**Computed densities of states near the Fermi level for crystals of two elements**

I calculated the densities of states near the Fermi level of 12 crystals of two elements with MS-PBEl, using VASP, and collect the results in the table below. For the geometries, I used structures relaxed beforehand with a different method, r2SCAN. I obtained the mean atomic mass from the chemical formula alone, not from the calculations.

```
crystal  structure  DOS within 0.2 eV of the Fermi level (states/eV per atom)  mean atomic mass (u)
Si5C3         P3m1                                                      0.168                 22.06
Zr3O2         R-3c                                                      0.207                 61.13
Cu3Sn         Pmmn                                                      0.264                 77.34
Cu3Pb         Pmmn                                                      0.290                 99.46
ZnAu3         Cmmm                                                      0.291                164.07
Cu3Ag         Pmmn                                                      0.331                 74.63
Cu3Bi         Pmmn                                                      0.370                 99.90
TaSn2       I4/mcm                                                      0.571                139.46
Mn3Ge     P6_3/mmc                                                      0.636                 59.36
Ta5W          Cmmm                                                      1.117                181.43
Ta5V          Cmmm                                                      1.445                159.28
Pd2Pt7       P-31m                                                      1.809                175.38
```

The calculated density of states near the Fermi level is lowest for Si5C3, with 0.168 states/eV per atom, and highest for Pd2Pt7, with 1.809 states/eV per atom. On the whole, the mean atomic mass rises with the density of states near the Fermi level: where the density of states near the Fermi level is higher, the mean atomic mass is mostly higher too.

This does not hold for Mn3Ge and Cu3Pb. Although Mn3Ge has the higher density of states near the Fermi level (0.636 states/eV per atom against 0.290 states/eV per atom), its mean atomic mass (59.36 u) is lower than that of Cu3Pb (99.46 u). The crystals Cu3Pb and ZnAu3 have nearly the same density of states near the Fermi level, 0.290 states/eV per atom and 0.291 states/eV per atom, yet their mean atomic masses differ clearly, 99.46 u against 164.07 u. Of the crystals in the table, 3 contain tantalum. Their density of states near the Fermi level averages 1.044 states/eV per atom, against 0.485 states/eV per atom for all others.